The following table holds 7 crystals of space group P3m1. For each of them the elastic constant C13 and mean nearest-neighbour distance were calculated with PET-OMat-S+D3(BJ), and the program used was UPET.

| crystal | C13 (GPa) | mean nearest-neighbour distance (Å) |
|---|---|---|
| Al8Te4Se3S | 8.86 | 2.536 |
| In2SbP | 28.36 | 2.634 |
| SiGeP2 | 3.05 | 2.290 |
| Ga4Se3S | 8.95 | 2.440 |
| ZnCd2Te2Se | 30.18 | 2.637 |
| GaInS2 | 10.64 | 2.445 |
| Hg2TeS | 35.30 | 2.633 |

The mean nearest-neighbour distance is largest for ZnCd2Te2Se, at 2.637 Å, and smallest for SiGeP2, at 2.290 Å. There is a tendency for the elastic constant C13 and the mean nearest-neighbour distance to rise together: crystals with a higher elastic constant C13 usually have a larger mean nearest-neighbour distance. Ga4Se3S and Al8Te4Se3S go against this. Although Ga4Se3S has the higher elastic constant C13 of the two (8.95 GPa and 8.86 GPa), its mean nearest-neighbour distance of 2.440 Å is smaller than the 2.536 Å of Al8Te4Se3S.